I calculated the minimum direct gap, electron affinity and ionisation energy of 6 films with (100) faces with revPBE, running Quantum ESPRESSO, and set out the values in the table below. The crystal structures used here had previously been relaxed with PBE.

| crystal | crystal structure | film | minimum direct gap (eV) | electron affinity (eV) | ionisation energy (eV) |
|---|---|---|---|---|---|
| AlGa2InO6(100) | – | 12 Å, In at the surface | 2.4 | 4.076 | 6.5 |
| Si2Sn(100) | C2/m | 12.3 Å, H-capped | 0.6 | 3.771 | 4.4 |
| AlGaO3(100) | – | 12 Å, Al at the surface | 3.1 | 3.593 | 6.7 |
| SiGe2(100) | I-4m2 | 8.0 Å, H-capped | 1.3 | 3.223 | 4.5 |
| ScAlGa2O6(100) | – | 12 Å, Sc at the surface | 3.4 | 2.937 | 6.4 |
| KLaPdO3(100) | C2/m | 19.6 Å | 0.7 | 2.409 | 2.7 |

- The highest ionisation energy in the table belongs to AlGaO3(100) and the lowest to KLaPdO3(100).
- I find that ionisation energy and minimum direct gap tend to rise together: where the ionisation energy is higher, the minimum direct gap is usually larger as well.
- Consider AlGa2InO6(100) and ScAlGa2O6(100). The ionisation energy is 6.5 eV for AlGa2InO6(100) and 6.4 eV for ScAlGa2O6(100), so AlGa2InO6(100) has the higher ionisation energy. Its minimum direct gap, however, is smaller: 2.4 eV, as against 3.4 eV.
- Among the crystals that contain gallium, of which there are 3, the ionisation energy averages 6.5 eV, while among the rest it averages 3.9 eV.